Using PET-OMat-S calculations run in UPET, the surface energy and mean nearest-neighbour distance were determined for 11 films with (110) faces. The results are shown below.

```
crystal       crystal structure    film  surface energy (J/m²)  mean nearest-neighbour distance (Å)
LiSi2N3(110)             Cmc2_1  13.7 Å                    1.6                                1.759
Fe3NiB2(110)               Fmm2   7.2 Å                    2.5                                2.026
MgO(110)              rock salt  11.9 Å                    2.2                                2.071
NbVN2(110)               Cmc2_1  11.8 Å                    2.6                                2.093
Ni5Pt(110)                 Pmmm   8.4 Å                    1.8                                2.472
Mn2ZnNi(110)             P4/mmm   8.3 Å                    1.6                                2.501
Al2CoAg(110)             P4/mmm   4.0 Å                    1.4                                2.515
ZrSi2(110)                 Cmcm   7.1 Å                    1.7                                2.539
Li2AlPd(110)              F-43m   8.6 Å                    0.9                                2.550
MgZnTe2(110)              I-42d   6.7 Å                    0.3                                2.660
AlSb(110)           zinc blende  13.2 Å                    0.5                                2.684
```

Of the crystals listed, AlSb(110) has the largest mean nearest-neighbour distance (2.684 Å), while the smallest mean nearest-neighbour distance belongs to LiSi2N3(110) (1.759 Å). In these crystals, a larger mean nearest-neighbour distance generally goes along with a lower surface energy. The trend does not hold for every pair. For NbVN2(110) the mean nearest-neighbour distance is 2.093 Å, larger than the 1.759 Å of LiSi2N3(110), but the surface energy of NbVN2(110) is 2.6 J/m², which is higher than the 1.6 J/m² found for LiSi2N3(110).